**Computed minimum direct gaps, crystals of space group P3m1**

The table lists the minimum direct gaps of 12 crystals of space group P3m1, calculated with PBEsol in SIESTA 5.4.2. The mean atomic mass is not a calculated result. It follows from the chemical formula.

| crystal | mean atomic mass (u) | minimum direct gap (eV) |
|---|---|---|
| Al5InN6 | 27.8 | 1.6 |
| Cd5HgSeS5 | 83.5 | 0.6 |
| Si3SnC4 | 31.4 | 2.5 |
| Si15Ge | 30.9 | 0.9 |
| Y3Sc2GaN6 | 42.5 | 0.8 |
| ZnCd2Te2Se | 104.1 | 0.3 |
| Sc2InN3 | 41.1 | 1.8 |
| Mg4TeS3 | 40.1 | 1.4 |
| Si2Ge | 42.9 | 1.1 |
| CuAgBrCl | 71.7 | 0.7 |
| Sc2AlGaN4 | 30.3 | 2.4 |
| Ga3AlAs4 | 67.0 | 0.6 |

Crystals with a larger minimum direct gap mostly have a lower mean atomic mass. The tendency does not hold for Si3SnC4 and Al5InN6. Although Si3SnC4 has the larger minimum direct gap, 2.5 eV against 1.6 eV, its mean atomic mass of 31.4 u is higher than the 27.8 u of Al5InN6. Averaged over the 4 crystals that contain nitrogen, the minimum direct gap is 1.6 eV. Over the remaining crystals it is 1.0 eV. Calculations of this kind say nothing about whether each crystal can be made, and some of these crystals exist only on paper.